### Crystals of space group P-3m1: band gap and volume per atom

Below are band gap and volume per atom of 11 crystals of space group P-3m1, calculated with PBE+D3 using VASP.

| crystal | band gap (eV) | volume per atom (Å³) |
|---|---|---|
| GaIn2N3 | 0.3 | 11.711 |
| AlInCu2O4 | 0.6 | 11.978 |
| GaInCu2O4 | 0.4 | 12.620 |
| CaBe2P2 | 0.7 | 15.563 |
| LaIn2BiO6 | 1.5 | 15.663 |
| CaBe2As2 | 0.6 | 17.291 |
| Li2Mg3Au | 0.0 | 17.762 |
| Mg3P2 | 1.2 | 18.984 |
| Mg3As2 | 0.9 | 20.858 |
| Mg3Bi2 | 0.0 | 27.570 |
| Bi2Te | 0.0 | 34.291 |

There is no clear relation between the band gap and the volume per atom in this table.